The following table holds effective electron mass, minimum direct gap and effective hole mass of 9 crystals that contain tin, as computed with GLLB-SC in GPAW 26.7.0. The structures come from an earlier relaxation with rev-vdW-DF2, a different method from the one used here. The mean atomic mass is not a calculated result. It follows directly from the formula.

```
crystal     structure  electron mass (mₑ)  minimum direct gap (eV)  hole mass (mₑ)  mean atomic mass (u)
ZnSnS2          P-6m2                 0.8                     1.43             0.5                  62.1
GeSnBi4Se8       C2/m                 0.2                     0.70             0.2                 118.5
GeSnO2         Cmc2_1                 0.4                     3.33             1.0                  55.8
Sn2SeS         P2_1/m                 0.2                     1.30             0.3                  87.1
PtSn2SeS5        P3m1                 0.4                     1.86             1.5                  74.6
GeSnBi4Te8       C2/m                 0.1                     0.81             0.1                 146.3
Sn5O6          P2_1/c                 0.6                     3.09             0.9                  62.7
GeSnBi4S8        C2/m                 0.3                     1.23             0.6                  91.7
TiSn2SeS5        P3m1                 1.0                     0.72             0.6                  58.3
```

The effective electron mass and the mean atomic mass tend to move in opposite directions: a larger effective electron mass usually comes with a lower mean atomic mass. ZnSnS2 and GeSnO2 do not fit the tendency. With the larger effective electron mass (0.8 mₑ against 0.4 mₑ), ZnSnS2 still has the higher mean atomic mass (62.1 u against 55.8 u). Averaged over the 3 crystals that contain bismuth, the effective electron mass is 0.2 mₑ, against 0.6 mₑ for the rest.